## Films with (11-20) faces compared by density of states at the Fermi level and work function

Here we give calculated density of states at the Fermi level and work function for 8 films with (11-20) faces. All values come from PBEsol runs in VASP.

```
crystal              crystal structure                    film  DOS at the Fermi level (states/eV per atom)  work function (eV)
Ti2Nb3Si5C10(11-20)                  –  8 Å, Ti at the surface                                         0.45               3.892
NbSiC2(11-20)                        –  8 Å, Nb at the surface                                         0.26               4.043
HfN(11-20)                   NiAs type                   9.4 Å                                         0.65               4.044
TaNbN2(11-20)                    P-6m2                   8.9 Å                                         0.28               4.049
TaNbC2(11-20)                    P-6m2                   9.2 Å                                         0.36               4.164
Ta2Nb3Si5C10(11-20)                  –  8 Å, Ta at the surface                                         0.24               4.184
MoN(11-20)                     WC type                   7.1 Å                                         0.70               4.387
Nb3W2Si5C10(11-20)                   –   8 Å, W at the surface                                         0.37               4.707
```

No clear link between work function and density of states at the Fermi level appears in these data. Taken as a group, the 5 crystals that contain carbon have a mean density of states at the Fermi level of 0.34 states/eV per atom, while the others have one of 0.54 states/eV per atom. Of all entries, MoN(11-20) has the highest density of states at the Fermi level, at 0.70 states/eV per atom, and Ta2Nb3Si5C10(11-20) the lowest, at 0.24 states/eV per atom.